Table of band gaps: crystals that contain tin

For 8 crystals that contain tin we calculated the band gaps with G0W0@PBE in VASP. The values are set out in the following table. All structures were first relaxed at the PBE+D3(BJ) level. Mean atomic masses are taken from the formulae rather than from the calculations.

| crystal | band gap (eV) | mean atomic mass (u) |
|---|---|---|
| PtSnSe2S2 (P3m1) | 0.5 | 89.31 |
| Sn2Se3S (P3m1) | 1.0 | 84.40 |
| ZrSnSe3S (P3m1) | 1.0 | 79.82 |
| SnSeS (C2/m) | 1.2 | 76.58 |
| MgSn2PbO4 (I4mm) | 2.2 | 66.62 |
| Sn2CO2 (I-4m2) | 0.7 | 56.29 |
| ZnSnO2 (P4mm) | 2.2 | 54.02 |
| MgSnO3 (P4mm) | 2.5 | 38.20 |

Of the crystals listed, MgSnO3 has the largest band gap (2.5 eV) and PtSnSe2S2 the smallest (0.5 eV). The data suggest that the band gap is generally smaller for crystals with a higher mean atomic mass. This does not hold for every pair. SnSeS has the higher mean atomic mass (76.58 u against 56.29 u for Sn2CO2), yet its band gap is larger: 1.2 eV against 0.7 eV.